Below are calculated values for 13 point defects in crystals that contain selenium. The table gives the change in volume per atom and distance to the site's neighbours, computed with PBE+D3(BJ) in VASP.

| crystal | crystal structure | defect | change in volume (%) | mean distance to neighbours (Å) |
|---|---|---|---|---|
| Ga2TeSe | Cm | I-doped, cell of 36 atoms | 0.2 | 2.8436 |
| TaWMo2Se8 | Pmm2 | Sb-doped, cell of 24 atoms | 0.1 | 2.7526 |
| GaIn3Se2S2 | R3m | Cl-doped, cell of 32 atoms | 0.0 | 2.7339 |
| TiSn2Se5S | Cm | Sb-doped, cell of 27 atoms | 0.4 | 2.7210 |
| W3MoTe4Se4 | P3m1 | Br-doped, cell of 36 atoms | 0.3 | 2.6619 |
| HfSeS | P3m1 | 8.33% As | -1.3 | 2.6501 |
| MgAl2Se2S2 | R-3m | In-doped, −2.4% biaxial strain in the (0001) plane, cell of 28 atoms | 0.8 | 2.6348 |
| TaReW2Se8 | Pmm2 | V-doped, cell of 24 atoms | -0.2 | 2.5014 |
| Ga3InTeSe3 | P3m1 | P-doped, cell of 32 atoms | -1.4 | 2.4935 |
| W3MoTe5Se3 | Pm | P-doped, cell of 24 atoms | -0.9 | 2.4536 |
| Mo2SeS3 | P-3m1 | P-doped, cell of 36 atoms | -0.6 | 2.4082 |
| W4Se3S5 | Pm | 12.5% V | -0.8 | 2.3995 |
| MoSeS | P-3m1 | 25% N, −3% biaxial strain in the (0001) plane | -3.8 | 2.0401 |

In general, a larger distance to the site's neighbours goes with a larger change in volume per atom. Compare Sb-doped TaWMo2Se8 with In-doped MgAl2Se2S2. The distance to the site's neighbours is 2.7526 Å for Sb-doped TaWMo2Se8 and 2.6348 Å for In-doped MgAl2Se2S2. The change in volume per atom is 0.1 % for Sb-doped TaWMo2Se8 and 0.8 % for In-doped MgAl2Se2S2, so it is smaller for the crystal with the larger distance to the site's neighbours. The distance to the site's neighbours ranges from 2.0401 Å for MoSeS with 25% N to 2.8436 Å for I-doped Ga2TeSe. The distance to the site's neighbours of HfSeS with 8.33% As is 2.6501 Å, close to the 2.6348 Å of In-doped MgAl2Se2S2. The change in volume per atom, however, is -1.3 % for HfSeS with 8.33% As and 0.8 % for In-doped MgAl2Se2S2.